## Table of densities of states near the Fermi level for crystals that contain platinum

The densities of states near the Fermi level given here for 10 crystals that contain platinum were calculated, with MS2 as the method and VASP as the code. The relaxation of the structures was carried out with PBEsol, before the calculations reported here. No calculation was needed for the mean atomic mass, which is given by the formula.

| crystal | structure | DOS within 0.2 eV of the Fermi level (states/eV per atom) | mean atomic mass (u) |
|---|---|---|---|
| LaPt2GeAs | Pmm2 | 0.51 | 135.32 |
| Zn4CdAu2Pt | R-3m | 0.26 | 120.37 |
| Pd3PtGe4 | Pm | 0.28 | 100.61 |
| Mg3Pt3As4 | P-43m | 0.50 | 95.78 |
| Ni3Pt | Pmmm | 0.69 | 92.79 |
| Al3CuPtIr | P4mm | 0.31 | 88.63 |
| ZnPtP2 | R3m | 0.43 | 80.60 |
| Ti3PtGe4 | Pm | 0.48 | 78.65 |
| PtGe3S4 | Pmmm | 0.32 | 67.65 |
| Ti3PtSi4 | Pm | 0.58 | 56.38 |

Sorting by the mean atomic mass does not put the density of states near the Fermi level in any recognisable order here. Of all entries, Ni3Pt has the highest density of states near the Fermi level (0.69 states/eV per atom), while Zn4CdAu2Pt has the lowest (0.26 states/eV per atom).